Films with (010) faces that contain oxygen: electron affinity, minimum direct gap and ionisation energy

Listed are 7 films with (010) faces that contain oxygen and their electron affinity, minimum direct gap and ionisation energy. The calculations used PBEsol and were carried out in Quantum ESPRESSO 7.5. The crystal structures were relaxed beforehand with PBE.

| crystal | crystal structure | film | electron affinity (eV) | minimum direct gap (eV) | ionisation energy (eV) |
|---|---|---|---|---|---|
| SiGeO4(010) | P2_1/c | 4.4 Å | 5.6 | 3.1 | 8.670 |
| Ta2O5(010) | Cmmm | 19.7 Å | 4.8 | 1.9 | 5.673 |
| Al2O3(010) | Pnnm | 19.4 Å | 4.3 | 3.2 | 7.443 |
| Zr2WO6(010) | – | 8 Å, W at the surface | 4.1 | 1.4 | 5.560 |
| MgHf2O5(010) | Cmcm | 10.4 Å | 3.6 | 3.5 | 7.120 |
| Zr2HfO6(010) | – | 8 Å, Hf at the surface | 1.9 | 2.0 | 3.876 |
| ZrO2(010) | P2_1/c | 10.5 Å | 1.6 | 2.1 | 3.687 |

The ionisation energy is highest for SiGeO4(010), at 8.670 eV, and lowest for ZrO2(010), at 3.687 eV. There is a broad trend in the table. A higher ionisation energy tends to go with a larger electron affinity, though not in every case.

Al2O3(010) and Ta2O5(010) go against this. Although Al2O3(010) has the higher ionisation energy of the two (7.443 eV and 5.673 eV), its electron affinity of 4.3 eV is smaller than the 4.8 eV of Ta2O5(010). Taken as a group, the 3 crystals that contain zirconium have a mean ionisation energy of 4.374 eV. The remaining crystals have a mean of 7.226 eV.